The table below contains 11 single layers, together with their band gap and mean nearest-neighbour distance as calculated in the unnamed code with PBEsol.

| crystal | band gap (eV) | mean nearest-neighbour distance (Å) |
|---|---|---|
| BaIF | 4.204 | 2.9346 |
| PbCl2 | 2.944 | 2.8936 |
| MoTe4Br | 0.956 | 2.7493 |
| Sc4Sb4Te3Se8S | 0.783 | 2.7214 |
| Ga3In3Te3SeS2 | 0.152 | 2.5715 |
| CuSnO2 | 0.000 | 1.9966 |
| Ga3Hg3Te3Se2S | 0.000 | 2.5452 |
| MnFeF4 | 0.000 | 2.0822 |
| ZrHfSn2Se8 | 0.000 | 2.6747 |
| ReW2MoSe7S | 0.000 | 2.4781 |
| Ta2PdTe5 | 0.000 | 2.7118 |

On the whole, a larger mean nearest-neighbour distance goes together with a larger band gap in this table. One exception concerns Ta2PdTe5 and Ga3In3Te3SeS2. The mean nearest-neighbour distance is larger for Ta2PdTe5 (2.7118 Å) than for Ga3In3Te3SeS2 (2.5715 Å), while the band gap of Ta2PdTe5, at 0.000 eV, is smaller than that of Ga3In3Te3SeS2, at 0.152 eV. The largest mean nearest-neighbour distance in the table belongs to BaIF, at 2.9346 Å, and the smallest to CuSnO2, at 1.9966 Å.